# A table of surface energy and mean nearest-neighbour distance for films with (100) faces

For each of 6 films with (100) faces, the table shows the surface energy and mean nearest-neighbour distance. These are calculated values (MACE-MPA-0, MACE).

```
crystal          crystal structure    film  surface energy (J/m²)  mean nearest-neighbour distance (Å)
Ba2PbAs2(100)               Cmc2_1   4.5 Å                   0.35                               3.0244
Al6CuRu2(100)                 C2/m  16.7 Å                   1.38                               2.5824
Ga3In2As5(100)                  C2  18.5 Å                   0.71                               2.5539
Co3Ni2Si10(100)               C2/m  11.0 Å                   1.61                               2.3000
Sr2CoReO6(100)                I4/m   8.4 Å                   0.93                               1.9916
Ga2O3(100)                    C2/m  12.1 Å                   0.44                               1.8853
```

Knowing the surface energy of a crystal in this table says little about its mean nearest-neighbour distance. Co3Ni2Si10(100) has the highest surface energy in the table, at 1.61 J/m². Ba2PbAs2(100) has the lowest surface energy, at 0.35 J/m².